Calculated minimum direct gaps for crystals of space group Imm2

Here you will find calculated values of the minimum direct gaps for 15 crystals of space group Imm2. The calculations were done with HSE06@PBE in GPAW. Before these calculations, all structures were relaxed with a different method, PBEsol. The column with the mean atomic mass is derived from the formula of each crystal rather than calculated.

```
crystal     minimum direct gap (eV)  mean atomic mass (u)
Cd3Se2S                        1.53                    88
ZnCd2SeS2                      2.10                    72
SiGe5                          1.13                    65
ZnCd2S3                        2.32                    64
AlIn2N3                        1.58                    50
LaLuAl2O6                      6.40                    46
Si2SnPbO8                      3.03                    43
Si3Ge                          1.15                    39
Si2Ge3SnN8                     3.52                    36
Al5AsP4                        2.12                    33
Al2Ga3N5                       3.92                    33
BaSi6N8                        4.95                    28
SrSi6N8                        4.88                    25
CaSi6N8                        4.86                    21
NaNO2                          4.58                    17
```

Looking at the minimum direct gap and the mean atomic mass side by side, one tends to fall as the other rises. Not every pair follows the trend. LaLuAl2O6, whose minimum direct gap is larger than that of Al5AsP4 (6.40 eV versus 2.12 eV), has a mean atomic mass of 46 u, which is higher than the 33 u found for Al5AsP4.

Among the crystals, 3 contain oxygen. Their mean minimum direct gap is 4.67 eV, compared with 2.84 eV for the others. Consider CaSi6N8 4.86 eV, SrSi6N8 4.88 eV, BaSi6N8 4.95 eV. Here a single element moves down its group, and the minimum direct gap goes up with every step. ZnCd2SeS2 and Al5AsP4 are a useful pair to compare. Their minimum direct gap is nearly equal, 2.10 eV and 2.12 eV, while the mean atomic mass differs clearly, 72 u and 33 u.